## The volumes per atom of crystals of three elements from calculations

In this section we compare 9 crystals of three elements. With PBE in Quantum ESPRESSO, we calculate their volumes per atom, which the table lists. The column for mean atomic mass needs no calculation, since the formula alone determines it.

| crystal | structure | mean atomic mass (u) | volume per atom (Å³) |
|---|---|---|---|
| Pb5TeS4 | R-3m | 129 | 28.55 |
| Tl5ICl4 | P4/mmm | 129 | 35.65 |
| Ba6In5N | R-3c | 118 | 37.10 |
| ZrHf3N4 | Imm2 | 85 | 11.84 |
| NbBiO4 | Cmmm | 61 | 14.45 |
| VMn2Si | Heusler | 47 | 11.37 |
| NbInO4 | P-4m2 | 45 | 11.59 |
| GeFe2O4 | spinel | 35 | 10.76 |
| NaCuF2 | P4/mmm | 31 | 12.40 |

Crystals with a higher mean atomic mass tend to have a larger volume per atom as well. Compared with NaCuF2, VMn2Si goes against the trend. It has a higher mean atomic mass, 47 u instead of 31 u, and still its volume per atom of 11.37 Å³ is smaller than the 12.40 Å³ of NaCuF2. Of all the crystals here, Ba6In5N shows the largest volume per atom, at 37.10 Å³, while GeFe2O4 shows the smallest volume per atom, at 10.76 Å³. Taking the 3 crystals that contain oxygen as one group, we obtain a mean volume per atom of 12.27 Å³. The other crystals give 22.82 Å³. PBE usually gives volumes slightly larger than measured, and so densities slightly too low.